**Table of density, mean nearest-neighbour distance and formation energy for crystals of space group R3m**

This table holds density, mean nearest-neighbour distance and formation energy for 14 crystals of space group R3m, each obtained from SevenNet-l3i5 calculations run in SevenNet 0.13.0.

| crystal | density (g/cm³) | mean nearest-neighbour distance (Å) | formation energy (eV/atom) |
|---|---|---|---|
| Zn2Sn2C3 | 6.57 | 2.121 | 0.798 |
| KLiTa2O6 | 6.47 | 2.026 | −2.640 |
| AlNiCuIr | 11.24 | 2.470 | −0.217 |
| SnPbTeS | 6.80 | 3.022 | −0.402 |
| Zn3Hg2O5 | 7.73 | 2.050 | −0.869 |
| Ga4As3P | 4.84 | 2.442 | −0.362 |
| In4SbAsP2 | 5.03 | 2.638 | −0.170 |
| MgGa2O4 | 5.06 | 1.957 | −2.113 |
| CuScO2 | 4.50 | 1.998 | −2.046 |
| CsLiTa2O6 | 7.25 | 2.034 | −2.481 |
| NbGaGeC | 5.92 | 2.124 | 0.154 |
| Al2NiCu2 | 6.23 | 2.526 | −0.165 |
| ZrHfCN | 9.87 | 2.301 | −1.402 |
| RbLiTa2O6 | 6.93 | 2.030 | −2.585 |

As a rule, the entries with higher formation energies also show larger mean nearest-neighbour distances. The trend breaks for Zn2Sn2C3 and SnPbTeS. Although the formation energy of Zn2Sn2C3 is higher, at 0.798 eV/atom against −0.402 eV/atom, its mean nearest-neighbour distance of 2.121 Å is smaller than the 3.022 Å of SnPbTeS.